## Maximum gap near the Fermi level and defect formation energy of point defects in crystals that contain zinc

Below are maximum gap near the Fermi level and defect formation energy of 17 point defects in crystals that contain zinc. All values come from PBE calculations in GPAW 26.7.0.

| crystal | crystal structure | defect | max. gap near the Fermi level (eV) | defect formation energy (eV) |
|---|---|---|---|---|
| Mg3Zn4O7 | R3m | Mg-on-Zn antisite (site 4 of 4), cell of 42 atoms | 1.4 | −2.4 |
| Zn4Te2SeS | P3m1 | S-on-Te antisite (site 2 of 2), cell of 32 atoms | 0.4 | −0.6 |
| Zn5Se2S3 | R3m | S-on-Se antisite (site 1 of 2), cell of 30 atoms | 1.4 | −0.3 |
| ZnCdTeSe | Cm | Zn-on-Cd antisite, +2.25% biaxial strain in the (11-20) plane, cell of 32 atoms | 0.4 | 0.1 |
| Zn4CdSeS4 | R3m | Cd-on-Zn antisite (site 3 of 4), cell of 30 atoms | 0.7 | 0.3 |
| ZnTe | wurtzite | Zn vacancy, cell of 35 atoms | 1.2 | 2.3 |
| Zn3Be2Te3Se2 | R3m | Be vacancy (next to 1 Se and 3 Te), cell of 29 atoms | 0.8 | 2.3 |
| MgZnSe2 | P3m1 | Mg interstitial, cell of 37 atoms | 1.4 | 2.3 |
| MgZn3O4 | R3m | Zn-on-Mg antisite, cell of 32 atoms | 1.0 | 2.3 |
| MgZnF4 | Cmmm | H interstitial, −2% biaxial strain in the (001) plane, cell of 25 atoms | 2.0 | 3.0 |
| Zn4TeSe3 | P-43m | Se vacancy, cell of 31 atoms | 1.5 | 3.2 |
| ZnS | I-4m2 | S vacancy, −1.2% biaxial strain in the (001) plane, cell of 31 atoms | 2.1 | 3.6 |
| MgZnSeS | P3m1 | S vacancy, cell of 35 atoms | 1.5 | 3.7 |
| MgZn4O5 | R3m | O vacancy (site 3 of 5), cell of 29 atoms | 1.2 | 3.7 |
| MgZn2O3 | Cmc2_1 | O vacancy (next to 4 Zn), cell of 23 atoms | 1.6 | 3.8 |
| Zn2Al3InO8 | Cm | O vacancy (site 8 of 8), cell of 27 atoms | 1.8 | 3.9 |
| HfZn2O4 | spinel | O vacancy, cell of 27 atoms | 2.0 | 5.1 |

A larger maximum gap near the Fermi level generally goes with a higher defect formation energy in this set. The trend does not hold for the Mg-on-Zn antisite in Mg3Zn4O7 and the Be vacancy in Zn3Be2Te3Se2. With 1.4 eV against 0.8 eV, the maximum gap near the Fermi level of the Mg-on-Zn antisite in Mg3Zn4O7 is larger, while its defect formation energy, −2.4 eV against 2.3 eV, is lower. The defects are neutral, and their energies are for atoms exchanged with the pure elements.